### Table of minimum optical phonon frequency and volume per atom for crystals of three elements

The 12 crystals of three elements in the table below were calculated with PET-OMat-S in UPET 0.3.1, and for each we give the minimum optical phonon frequency and volume per atom.

| crystal | structure | min. optical phonon at Γ (cm⁻¹) | volume per atom (Å³) |
|---|---|---|---|
| Co3SiGe | Cmcm | 86.9 | 12.0 |
| Al2CoAg | Heusler | 123.3 | 14.0 |
| AlNi6Pt | P4/mmm | 124.0 | 11.7 |
| IrWO4 | P-42_1m | -204.5 | 11.6 |
| CoCuW2 | P4/mmm | 97.8 | 13.6 |
| LaLuFe4 | F-43m | 115.6 | 16.4 |
| Ca2ZnAs2 | I4/mmm | 38.9 | 28.5 |
| Ca2SbI | P3m1 | 44.5 | 39.6 |
| Al4GeC2 | R3m | 56.5 | 14.5 |
| TiTa4N5 | P-6m2 | 74.2 | 10.7 |
| TiTaSi2 | Pmc2_1 | 116.0 | 15.1 |
| TiW3Si8 | Immm | 142.1 | 13.8 |

The volume per atom ranges from 10.7 Å³ for TiTa4N5 to 39.6 Å³ for Ca2SbI. In this table, the volume per atom shows no clear dependence on the minimum optical phonon frequency.

We list imaginary phonon frequencies as negative numbers in the table. Any negative entry therefore shows that the structure is unstable in this form.